Calculated energy above the bulk and band gap of sheets that contain sulfur

For 8 sheets that contain sulfur, the energy above the bulk and band gap were calculated in the unnamed code at the PBE+D3(BJ) level and are listed in the table.

| crystal | form | energy above the bulk (J/m²) | band gap (eV) |
|---|---|---|---|
| TaVS5 | 2 layers | 0.289 | 0.00 |
| VWS4 | 3 layers | 0.624 | 0.00 |
| Nb2W3Se5S5 | single layer | 0.570 | 0.17 |
| CeSO | 2 layers | 0.537 | 0.00 |
| TaSnS4 | 2 layers | 0.429 | 0.00 |
| GeSeS | 3 layers | 0.371 | 0.00 |
| NbS2 | 5 layers | 0.643 | 0.00 |
| WMoS4 | 3 layers | 0.565 | 1.01 |

We see no clear link between the band gap and the energy above the bulk among these crystals.